**Calculated elastic constant C13 and Young's modulus for crystals of space group R32**

None of the numbers in this table were measured. They are the elastic constant C13 and Young's modulus of 13 crystals of space group R32, computed with MACE-MPA-0 in MACE 0.3.16.

\begin{tabular}{lrr}
\hline
crystal & C13 (GPa) & Young's modulus (GPa) \\
\hline
W2MoN3 & 252.39 & 559.1 \\
Ta2NbN3 & 243.54 & 452.7 \\
LiCuOs2O6 & 158.49 & 178.7 \\
VAlO3 & 139.75 & 217.7 \\
TiFeO3 & 134.49 & 82.2 \\
Zr3Hf3C2N2 & 132.32 & 261.3 \\
Hf3Nb3Si2 & 128.92 & 201.4 \\
YGaO3 & 112.15 & 156.6 \\
Ni5Sn & 104.81 & 165.8 \\
AlFeO3 & 81.42 & 219.0 \\
AlGaS3 & 52.98 & 89.9 \\
Pd3Se2 & 42.02 & 51.6 \\
GaInSe3 & 36.45 & 19.2 \\
\hline
\end{tabular}

- As a rule of thumb, the elastic constant C13 follows the Young's modulus here. A crystal whose Young's modulus is higher mostly has an elastic constant C13 that is higher.
- The tendency does not hold everywhere. Compared with TiFeO3, AlFeO3 has a higher Young's modulus (219.0 GPa against 82.2 GPa) but a lower elastic constant C13 (81.42 GPa against 134.49 GPa).
- On average, the Young's modulus is 424.4 GPa for the 3 crystals that contain nitrogen and 138.2 GPa for the remaining ones.